Calculations with PBEsol in VASP 6.6.1 were carried out for 12 silicon vacancies, and the resulting outward shift of the neighbours, density of states near the Fermi level and maximum shift of a host atom are tabulated below.

| crystal | crystal structure | defect | mean outward shift of neighbours (Å) | DOS within 0.4 eV of the Fermi level (states/eV per atom) | max. shift of a host atom (Å) |
|---|---|---|---|---|---|
| Si7Sn | P3m1 | Si vacancy (site 6 of 7), cell of 31 atoms | −0.58 | 0.17 | 2.11 |
| Si4C | R3m | Si vacancy (site 8 of 8), cell of 29 atoms | −0.47 | 0.22 | 0.59 |
| TaSiC2 | P3m1 | Si vacancy (site 2 of 3), cell of 35 atoms | 0.26 | 0.39 | 0.32 |
| WSiGe | I4mm | Si vacancy, cell of 26 atoms | −0.02 | 0.35 | 0.22 |
| Pd2Si | P-62m | Si vacancy (site 2 of 2), cell of 26 atoms | −0.05 | 0.35 | 0.22 |
| NbSi2C3 | P3m1 | Si vacancy (site 2 of 2), cell of 23 atoms | 0.18 | 0.27 | 0.21 |
| SrAl2Si2 | P-3m1 | Si vacancy, cell of 29 atoms | −0.06 | 0.23 | 0.17 |
| PdPtSi2 | P2_1/m | Si vacancy (site 1 of 2), cell of 31 atoms | −0.01 | 0.23 | 0.15 |
| ZrHf2TiSi8 | C222 | Si vacancy (next to 2 Hf, 9 Si, 1 Ti and 2 Zr), cell of 23 atoms | −0.01 | 0.44 | 0.13 |
| PtIrSi2 | Pmc2_1 | Si vacancy (next to 4 Ir, 2 Pt and 2 Si), cell of 31 atoms | −0.01 | 0.27 | 0.12 |
| TiTaSi2 | R-3m | Si vacancy, cell of 27 atoms | 0.02 | 0.48 | 0.04 |
| Co3NiSi8 | Pm-3m | Si vacancy, cell of 23 atoms | 0.00 | 0.38 | 0.03 |

As a rule, though not without exceptions, the outward shift of the neighbours is larger for those crystals whose density of states near the Fermi level is higher. An exception to this is found in the Si vacancy in ZrHf2TiSi8 and the Si vacancy in NbSi2C3. The density of states near the Fermi level of the Si vacancy in ZrHf2TiSi8 is higher (0.44 states/eV per atom against 0.27 states/eV per atom), yet its outward shift of the neighbours is smaller, at −0.01 Å compared with 0.18 Å. The largest outward shift of the neighbours in the table is found for the Si vacancy in TaSiC2, at 0.26 Å, and the smallest outward shift of the neighbours for the Si vacancy in Si7Sn, at −0.58 Å.